Point defects in crystals that contain tantalum and their calculated substitution energy, change in volume per atom and density of states near the Fermi level

Using the unnamed code with LDA, the substitution energy, change in volume per atom and density of states near the Fermi level were calculated for 12 point defects in crystals that contain tantalum, and the results are collected below.

```
crystal     crystal structure                                                               defect  substitution energy (eV)  change in volume (%)  DOS within 0.4 eV of the Fermi level (states/eV per atom)
TaCr3CN3                 P3m1                                           Si-doped, cell of 32 atoms                      2.54                  3.28                                                        0.5
HfTa2C3                  Immm  Si-doped, −1.5% biaxial strain in the (001) plane, cell of 30 atoms                      4.06                  1.71                                                        0.3
YTaC2                    R-3m                                           Zr-doped, cell of 28 atoms                      0.20                  1.31                                                        0.2
TiTa3C3                   R3m                                           Zr-doped, cell of 28 atoms                     -0.28                  1.09                                                        0.4
Ta2Nb4C3                   Cm                                           Hf-doped, cell of 27 atoms                      0.01                  0.75                                                        0.5
Ta2Si                    Ibam    As-doped, −1% biaxial strain in the (100) plane, cell of 24 atoms                      0.87                  0.19                                                        0.6
TaRe                     Cmmm                                           Sc-doped, cell of 32 atoms                      0.21                  0.06                                                        0.5
TaC                   WC type                                           Mo-doped, cell of 36 atoms                      0.10                 -0.53                                                        0.7
TaNbC2                  P-6m2                                            W-doped, cell of 36 atoms                      0.02                 -0.56                                                        0.7
Hf3TaNb2N6               P3m1                                           Ti-doped, cell of 48 atoms                     -0.02                 -0.74                                                        0.3
Mg2TaPt3               P4/mmm                                           Zn-doped, cell of 24 atoms                      0.42                 -0.85                                                        0.4
TiTaNbC3                 P3m1                                            V-doped, cell of 24 atoms                      0.66                 -1.60                                                        0.3
```

The substitution energy and the change in volume per atom of these crystals do not appear to be related in any systematic way. Averaged over the 4 crystals that contain niobium, the change in volume per atom is -0.54 %. For the remaining crystals the mean is 0.78 %.